# Crystals that contain niobium and their calculated mean nearest-neighbour distance and Fermi velocity

For 16 crystals that contain niobium, the table reports mean nearest-neighbour distance and Fermi velocity as obtained from calculations with PBE. These calculations were carried out in GPAW.

```
crystal      structure  mean nearest-neighbour distance (Å)  mean Fermi velocity (×10⁵ m/s)
NbCd3       Cu3Au type                               3.0390                            4.59
NbGaTe2          P-3m1                               2.9179                            3.62
LuNbTe2          P-3m1                               2.8880                            3.06
TaNb3            Fm-3m                               2.8656                            5.21
ScNbTe2          P-3m1                               2.8576                            2.65
TiNb         CsCl type                               2.8276                            3.73
NbW               Cmme                               2.7582                            5.91
NbRu3       Cu3Au type                               2.7514                            4.62
NbGa3           I4/mmm                               2.7066                            3.33
TaNbBiAs          Imm2                               2.6946                            3.77
NbAl2Ni        Heusler                               2.6690                            2.65
NbNiSi    half-Heusler                               2.4545                            3.06
NbVP2             Imm2                               2.4498                            2.46
NbGe2B             R3m                               2.3959                            6.50
ZrNbN2           P-6m2                               2.2312                            4.14
NbMoCN          P4/mmm                               2.1847                            5.97
```

The mean nearest-neighbour distance and the Fermi velocity do not appear to be related in any clear way in these data. Crystals that contain tellurium number 3 in this table. Their mean Fermi velocity is 3.11 ×10⁵ m/s, compared with 4.30 ×10⁵ m/s for the others.